## Crystals of three elements: maximum zone-centre phonon frequency without LO shift, effective electron mass, minimum direct gap and formation energy

The table below gives maximum zone-centre phonon frequency without LO shift, effective electron mass, minimum direct gap and formation energy for 13 crystals of three elements, calculated with r2SCAN using the unnamed plane-wave code.

```
crystal                max. phonon at Γ, no LO shift (cm⁻¹)  electron mass (mₑ)  minimum direct gap (eV)  formation energy (eV/atom)
BaMgC4 (Cmmm)                                          1937               0.542                     2.66                       0.187
GaBO3 (R-3c)                                           1251               0.572                     5.04                      -2.344
Ga7BN8 (Pm)                                             785               0.222                     2.66                      -0.644
YAlN2 (P4/mmm)                                          628               0.131                     0.93                      -1.193
YAgO2 (R-3m)                                            609               0.614                     3.53                      -2.491
Cs3AlF6 (Fm-3m)                                         565               0.440                     7.39                      -3.412
BaAg2O2 (I4_1/amd)                                      518               0.885                     2.17                      -1.280
AgBiO2 (C2/c)                                           418               0.557                     1.84                      -0.774
WMoSe6 (P4/n)                                           386               0.917                     0.76                      -0.208
Ga5As4P (Imm2)                                          359               0.067                     1.20                      -0.468
Al4Sb3As (R3m)                                          359               0.143                     0.84                      -0.328
In2AsP (I-42d)                                          319               0.039                     0.54                      -0.383
RbAgSe (half-Heusler)                                   149               0.139                     0.80                      -0.461
```

Across the table, a larger minimum direct gap tends to go with a higher maximum zone-centre phonon frequency without LO shift. Cs3AlF6 and BaMgC4 are an example where the tendency fails: the minimum direct gap of Cs3AlF6 is larger (7.39 eV against 2.66 eV), and still its maximum zone-centre phonon frequency without LO shift, 565 cm⁻¹, is lower than the 1937 cm⁻¹ found for BaMgC4. The highest maximum zone-centre phonon frequency without LO shift here is that of BaMgC4, 1937 cm⁻¹, and the lowest is that of RbAgSe, 149 cm⁻¹.